Table of mean nearest-neighbour distance, band gap, density and density of states near the Fermi level for crystals of space group Amm2

Ran 6 crystals of space group Amm2 in VASP 6.6.1 with SCAN. The table lists the resulting mean nearest-neighbour distance, band gap, density and density of states near the Fermi level.

\begin{tabular}{lrrrr}
\hline
crystal & mean nearest-neighbour distance (Å) & band gap (eV) & density (g/cm³) & DOS within 0.2 eV of the Fermi level (states/eV per atom) \\
\hline
Si4GeC3 & 1.95 & 0.00 & 3.650 & 0.093 \\
Ti3VCN3 & 2.09 & 0.00 & 5.491 & 0.411 \\
Zr2TiTaN2 & 2.15 & 0.00 & 8.458 & 0.425 \\
GeSn4C3 & 2.26 & 0.00 & 6.347 & 0.079 \\
TiWSi4 & 2.55 & 0.00 & 6.906 & 0.468 \\
Ru2W3Mo & 2.69 & 0.00 & 15.674 & 0.745 \\
\hline
\end{tabular}

Mean nearest-neighbour distance runs from 1.95 Å for Si4GeC3 up to 2.69 Å for Ru2W3Mo. Where the mean nearest-neighbour distance is larger, the density is mostly higher as well. One case that does not fit: GeSn4C3 against Zr2TiTaN2. The mean nearest-neighbour distance of GeSn4C3 is larger (2.26 Å against 2.15 Å). Its density is lower (6.347 g/cm³ against 8.458 g/cm³).